**Crystals of space group P-4m2 that contain arsenic compared by volume per atom and density**

The chgnet package calculations with CHGNet 0.3.0 gave the volume per atom and density of the 10 crystals of space group P-4m2 that contain arsenic in the table. Unlike the other columns, the mean atomic mass is fixed by the formula alone.

| crystal | mean atomic mass (u) | volume per atom (Å³) | density (g/cm³) |
|---|---|---|---|
| Al2AsP | 40.0 | 22.07 | 3.01 |
| GaInAs2 | 83.6 | 26.68 | 5.20 |
| In2AsN | 79.6 | 22.22 | 5.95 |
| In2AsP | 83.9 | 28.02 | 4.97 |
| Ga2SbAs | 84.0 | 26.71 | 5.22 |
| AlInAs2 | 72.9 | 26.29 | 4.61 |
| GaAlAs2 | 61.6 | 23.71 | 4.32 |
| B2AsP | 31.9 | 12.67 | 4.18 |
| In2SbAs | 106.6 | 32.78 | 5.40 |
| Ga2AsP | 61.3 | 22.09 | 4.61 |

Sorting by mean atomic mass roughly sorts by density as well, with higher densities mostly among crystals of higher mean atomic mass. An exception: In2AsP has a higher mean atomic mass than In2AsN (83.9 u against 79.6 u), yet its density is lower (4.97 g/cm³ against 5.95 g/cm³).

In2AsP has the heavier atoms but is still the less dense of the two, because its atoms take up more room: 28.02 Å³ per atom against 22.22 Å³ for In2AsN. In2AsN has the highest density in the table (5.95 g/cm³), and Al2AsP has the lowest density (3.01 g/cm³). Crystals that contain aluminium (3 in the table) average 3.98 g/cm³ in density, while the others average 5.08 g/cm³.